For this exercise we calculated the mean nearest-neighbour distance and minimum optical phonon frequency of 14 crystals of space group R3m with PET-OMAD-S, using UPET, and collected the results in the table. The mean atomic mass is included for comparison. It is taken from the formula and does not depend on the calculations.

| crystal | mean nearest-neighbour distance (Å) | mean atomic mass (u) | min. optical phonon at Γ (cm⁻¹) |
|---|---|---|---|
| AlBAs2 | 2.18 | 47 | 81.64 |
| AgAuSn | 2.83 | 141 | 66.39 |
| InBN2 | 1.70 | 38 | 192.76 |
| Al2In2Sb3N | 2.45 | 83 | -157.77 |
| HfGe2Sn | 2.63 | 111 | -65.69 |
| Mg2Sn2As3 | 2.72 | 73 | 38.05 |
| Al2CS | 2.04 | 25 | 148.24 |
| Si6SnPb | 2.44 | 62 | 56.33 |
| CdSnAsN | 2.32 | 80 | 41.58 |
| Cd2AsCl | 2.60 | 84 | 23.96 |
| ScTiCN | 2.16 | 30 | 221.15 |
| Cd2Hg2Te3Se | 2.75 | 136 | 16.29 |
| Ge2Pb5C3 | 2.45 | 122 | 22.32 |
| Ga2In3As3P2 | 2.49 | 77 | 33.59 |

- Crystals with a higher minimum optical phonon frequency mostly have a lower mean atomic mass, although this is a tendency rather than a strict rule.
- The tendency does not hold for AgAuSn and Al2In2Sb3N. The minimum optical phonon frequency of AgAuSn is higher, 66.39 cm⁻¹ against -157.77 cm⁻¹, but its mean atomic mass, 141 u, is higher than that of Al2In2Sb3N, 83 u.
- Of the crystals in the table, ScTiCN has the highest minimum optical phonon frequency, 221.15 cm⁻¹, and Al2In2Sb3N has the lowest, -157.77 cm⁻¹.

Look for negative entries in the phonon table. By convention these are imaginary frequencies, and an imaginary frequency tells us that the structure is not stable as given.